**Computed distance to the site's neighbours and density of states near the Fermi level for point defects in crystals that contain tin**

The table lists the distance to the site's neighbours and density of states near the Fermi level of 7 point defects in crystals that contain tin, calculated with PBEsol in the unnamed code.

| crystal | crystal structure | defect | mean distance to neighbours (Å) | DOS within 0.4 eV of the Fermi level (states/eV per atom) |
|---|---|---|---|---|
| Si4Ge5Sn | R3m | Al-doped, cell of 40 atoms | 2.44 | 0.1 |
| Ge2Sn3 | Cm | 8.33% Si | 2.91 | 0.4 |
| Si3Ge3SnC | Pmm2 | 8.33% Al | 2.16 | 0.2 |
| Au5Sn | R32 | V-doped, cell of 24 atoms | 2.85 | 0.4 |
| CuSn3O4 | – | 6.25% As, sheet | 2.29 | 0.2 |
| Sn | diamond | C-doped, cell of 32 atoms | 2.27 | 0.1 |
| SiGe2Sn | P3m1 | Sb-doped, cell of 32 atoms | 2.67 | 0.2 |

A larger distance to the site's neighbours is, for the most part, accompanied by a higher density of states near the Fermi level. The tendency does not hold for Al-doped Si4Ge5Sn compared with Si3Ge3SnC with 8.33% Al. Although the distance to the site's neighbours of Al-doped Si4Ge5Sn is larger, 2.44 Å as opposed to 2.16 Å, its density of states near the Fermi level of 0.1 states/eV per atom is lower than the 0.2 states/eV per atom of Si3Ge3SnC with 8.33% Al. The distance to the site's neighbours ranges from 2.16 Å for Si3Ge3SnC with 8.33% Al to 2.91 Å for Ge2Sn3 with 8.33% Si.